Using HSE12s in the unnamed plane-wave code, we computed the distance to the site's neighbours, change in volume per atom and density of states near the Fermi level of 6 point defects in crystals that contain nitrogen. The table summarizes what came out.

```
crystal  crystal structure                      defect  mean distance to neighbours (Å)  change in volume (%)  DOS within 0.4 eV of the Fermi level (states/eV per atom)
Ti2InN            P6_3/mmc  Ga-doped, cell of 32 atoms                           2.9684                 −1.16                                                       0.36
Hf4InN3           P6_3/mmc   P-doped, cell of 48 atoms                           2.3968                  1.93                                                       0.20
WN                 WC type  Cd-doped, cell of 36 atoms                           2.3243                  2.04                                                       0.30
NbN                WC type  Fe-doped, cell of 36 atoms                           2.2535                 −0.61                                                       0.08
B7P2N5                 R3m                    14.3% Si                           2.0099                  7.11                                                       0.07
TiN              rock salt  Si-doped, cell of 54 atoms                           1.9338                 −0.63                                                       0.31
```

In most rows, a larger change in volume per atom is paired with a lower density of states near the Fermi level. Treat this as a tendency, not a rule. A counterexample: Cd-doped WN (change in volume per atom 2.04 %, density of states near the Fermi level 0.30 states/eV per atom) and Fe-doped NbN (change in volume per atom −0.61 %, density of states near the Fermi level 0.08 states/eV per atom). The change in volume per atom of Cd-doped WN is larger, yet its density of states near the Fermi level is higher. Of the crystals listed, Ga-doped Ti2InN has the highest density of states near the Fermi level (0.36 states/eV per atom) and B7P2N5 with 14.3% Si has the lowest density of states near the Fermi level (0.07 states/eV per atom).